## Maximum atomic spin moment and defect formation energy of point defects in crystals that contain sodium

In this experiment 10 point defects in crystals that contain sodium were calculated with PBEsol in GPAW 26.7.0, and their maximum atomic spin moment and defect formation energy are set out below.

| crystal | crystal structure | defect | max. spin moment of an atom (μB) | defect formation energy (eV) |
|---|---|---|---|---|
| Na5BrCl4 | R-3m | Cl vacancy (site 1 of 2), cell of 29 atoms | 0.015 | 4.471 |
| Na2SeO3 | P321 | Na vacancy (site 2 of 3), cell of 35 atoms | 0.070 | 4.064 |
| NaSbO2 | C2/c | Sb vacancy, cell of 31 atoms | 0.066 | 2.276 |
| NaCl | rock salt | Na vacancy, cell of 53 atoms | 0.038 | 1.315 |
| Na2S | Pnma | Na vacancy (3-fold site), cell of 23 atoms | 0.083 | 1.191 |
| NaCoO2 | P6_3/mmc | Co vacancy, cell of 31 atoms | 0.568 | 3.353 |
| Na2Te | antifluorite | Na-on-Te antisite, cell of 24 atoms | 0.022 | 5.665 |
| Na14Mn2O9 | P-3 | Na vacancy (site 1 of 3), cell of 24 atoms | 4.087 | 0.188 |
| Na2WO4 | spinel | Na vacancy, cell of 27 atoms | 0.063 | 5.099 |
| Na2Mn2CS | P4mm | C-on-S antisite, cell of 24 atoms | 1.419 | 1.983 |

The defect formation energy and the maximum atomic spin moment broadly run against each other: crystals whose defect formation energy is higher mostly have a smaller maximum atomic spin moment. The tendency fails for the Na vacancy in Na2SeO3 relative to the Na vacancy in NaCl: the defect formation energy is higher for the Na vacancy in Na2SeO3 (4.064 eV, as against 1.315 eV), whereas the maximum atomic spin moment is larger (0.070 μB, as against 0.038 μB). The Na-on-Te antisite in Na2Te shows the highest defect formation energy in the table (5.665 eV), the Na vacancy in Na14Mn2O9 the lowest (0.188 eV).